Table of change in volume per atom, gap between filled and empty levels and substitution energy for point defects in crystals that contain oxygen

This table covers 11 point defects in crystals that contain oxygen. For each crystal it gives change in volume per atom, gap between filled and empty levels and substitution energy, as calculated with r2SCAN+rVV10 in the unnamed plane-wave code.

```
crystal     crystal structure                      defect  change in volume (%)  gap between filled and empty levels (eV)  substitution energy (eV)
ZnO                  wurtzite  As-doped, cell of 48 atoms                  1.50                                       0.0                       3.5
MgZn2Hg3O6               P3m1  Al-doped, cell of 36 atoms                 -0.84                                       0.0                      -4.4
PbO2                     Pa-3  Se-doped, cell of 24 atoms                  5.15                                       0.0                       3.2
CaMo2PbO8                 I-4   V-doped, cell of 24 atoms                 -4.70                                       0.0                       0.5
Ag3SeNO3                  R3c  Sb-doped, cell of 32 atoms                  0.58                                       0.0                      -0.8
Mg3ZnO4                 Pm-3m  Li-doped, cell of 64 atoms                 -0.67                                       0.0                      -0.1
Y3BiO3                   C2/m   S-doped, cell of 28 atoms                  3.20                                       0.5                       2.7
SrTiO3       cubic perovskite  Ni-doped, cell of 40 atoms                 -1.58                                       0.6                       8.2
Ta2O5                    Cmmm  Ru-doped, cell of 28 atoms                 -0.99                                       0.9                       8.1
MgAl2O4                  Cmcm  Ni-doped, cell of 70 atoms                  0.18                                       1.0                       5.7
LiNbO3                    R-3   S-doped, cell of 40 atoms                  3.76                                       3.2                       3.6
```

Across this table, knowing the change in volume per atom of a crystal says little about its gap between filled and empty levels. Of the crystals in the table, Se-doped PbO2 has the largest change in volume per atom, at 5.15 %. The smallest change in volume per atom belongs to V-doped CaMo2PbO8, at -4.70 %. The defects are neutral. Their energies refer to atoms exchanged with the pure elements.